**Density, volume per atom and formation energy in crystals of space group Pmm2 that contain nitrogen**

This table gives calculated values of the density, volume per atom and formation energy for 11 crystals of space group Pmm2 that contain nitrogen. The calculations were carried out with SevenNet-0 in SevenNet. Unlike the other columns, the mean atomic mass is not calculated but is fixed by the chemical formula.

```json
[
  {"crystal": "Hf2TaNbN4", "mean atomic mass (u)": 85.86, "density (g/cm³)": 12.629, "volume per atom (Å³)": 11.29, "formation energy (eV/atom)": -1.4271},
  {"crystal": "HfMoN2", "mean atomic mass (u)": 75.61, "density (g/cm³)": 11.549, "volume per atom (Å³)": 10.87, "formation energy (eV/atom)": -0.9734},
  {"crystal": "TaMoCN", "mean atomic mass (u)": 75.73, "density (g/cm³)": 11.522, "volume per atom (Å³)": 10.91, "formation energy (eV/atom)": -0.3786},
  {"crystal": "Ti2TaNbN4", "mean atomic mass (u)": 53.20, "density (g/cm³)": 8.614, "volume per atom (Å³)": 10.26, "formation energy (eV/atom)": -1.4113},
  {"crystal": "Cr2RuMoN4", "mean atomic mass (u)": 44.63, "density (g/cm³)": 8.018, "volume per atom (Å³)": 9.24, "formation energy (eV/atom)": -0.1403},
  {"crystal": "ZrMoN2", "mean atomic mass (u)": 53.80, "density (g/cm³)": 8.008, "volume per atom (Å³)": 11.16, "formation energy (eV/atom)": -0.9099},
  {"crystal": "NbCr2MoN4", "mean atomic mass (u)": 43.61, "density (g/cm³)": 7.498, "volume per atom (Å³)": 9.66, "formation energy (eV/atom)": -0.4720},
  {"crystal": "TiMoN2", "mean atomic mass (u)": 42.96, "density (g/cm³)": 7.131, "volume per atom (Å³)": 10.00, "formation energy (eV/atom)": -1.0120},
  {"crystal": "In4SbN3", "mean atomic mass (u)": 77.88, "density (g/cm³)": 6.521, "volume per atom (Å³)": 19.83, "formation energy (eV/atom)": 0.1942},
  {"crystal": "In4AsN3", "mean atomic mass (u)": 72.03, "density (g/cm³)": 6.363, "volume per atom (Å³)": 18.80, "formation energy (eV/atom)": 0.1136},
  {"crystal": "YScGaInN4", "mean atomic mass (u)": 46.80, "density (g/cm³)": 6.284, "volume per atom (Å³)": 12.37, "formation energy (eV/atom)": -0.8397}
]
```

As a rule, though not without exceptions, the crystals whose mean atomic mass is higher are also those whose volume per atom is larger. The comparison of HfMoN2 with YScGaInN4 runs against this pattern. Although HfMoN2 has a higher mean atomic mass (75.61 u versus 46.80 u), its volume per atom of 10.87 Å³ is smaller than that of YScGaInN4 (12.37 Å³). The volume per atom does not change in one direction along the series TiMoN2 10.00 Å³, ZrMoN2 11.16 Å³, HfMoN2 10.87 Å³, even though only one element is replaced by the next one down its group. Of all the entries, Cr2RuMoN4 shows the smallest volume per atom and In4SbN3 the largest, with values of 9.24 Å³ and 19.83 Å³ respectively.